# Computed distance to the site's neighbours and change in volume per atom of point defects in crystals that contain magnesium

This data set holds 10 point defects in crystals that contain magnesium with their distance to the site's neighbours and change in volume per atom, all calculated with MACE-MPA-0 using MACE.

```
crystal    crystal structure                      defect  mean distance to neighbours (Å)  change in volume (%)
Mg                       hcp                    4.17% Si                           3.1107                -1.867
La2MgNi2              P4/mbm                      25% Zn                           2.6845                 4.118
MgZnCd2S4               P3m1  Fe-doped, cell of 32 atoms                           2.3924                -0.221
MgCdS2                  P3m1  Ga-doped, cell of 36 atoms                           2.3375                -1.567
Mg2VO4                spinel  Ag-doped, cell of 28 atoms                           2.3370                 3.332
Mg2SiGeN4               P2_1   S-doped, cell of 32 atoms                           2.3066                 3.683
MgSiO3                  Cmcm                    8.33% Bi                           2.2063                 5.441
MgCdO2                  P3m1  Cu-doped, cell of 36 atoms                           2.0644                -0.033
Mg2Zn3O5                 R3m  Li-doped, cell of 30 atoms                           2.0205                -0.430
MgZnAl4O8              F-43m                     3.12% N                           1.9231                 0.822
```

Across these crystals, the distance to the site's neighbours and the change in volume per atom varied without any clear relation to each other. The distance to the site's neighbours was largest for Mg with 4.17% Si and smallest for MgZnAl4O8 with 3.12% N, with values of 3.1107 Å and 1.9231 Å.

The distance to the site's neighbours was about the same for Ga-doped MgCdS2 (2.3375 Å) and Ag-doped Mg2VO4 (2.3370 Å), while the change in volume per atom was not: -1.567 % for Ga-doped MgCdS2, 3.332 % for Ag-doped Mg2VO4. Of the crystals in the table, 5 contain oxygen. Their mean distance to the site's neighbours was 2.1103 Å, against 2.5663 Å for the others.